### The density of states near the Fermi level and work function of films that contain copper

Using r2SCAN in VASP 6.6.1, I worked out the density of states near the Fermi level and work function for 7 films that contain copper, and these calculated values make up the table below. The geometries come from an earlier relaxation with PBE.

```
crystal        crystal structure    film  DOS within 0.2 eV of the Fermi level (states/eV per atom)  work function (eV)
Hf2Cu(001)                I4/mmm  16.8 Å                                                        1.3                 3.8
NaCuAs(11-20)           P6_3/mmc   8.1 Å                                                        1.0                 4.6
CuF2(001)                 P2_1/c  11.7 Å                                                        0.7                 7.5
AlNiCu(010)                 Imm2   6.6 Å                                                        0.5                 4.4
Al2CuAg2(010)               Immm   5.9 Å                                                        0.4                 4.3
AlCu3(001)                  Pmmn   9.0 Å                                                        0.3                 4.6
AlCu(001)                   Pmmn  20.7 Å                                                        0.3                 4.2
```

No clear trend links the density of states near the Fermi level to the work function in this set of results. For the 4 crystals that contain aluminium, the average density of states near the Fermi level comes to 0.4 states/eV per atom, against 1.0 states/eV per atom for the remaining crystals.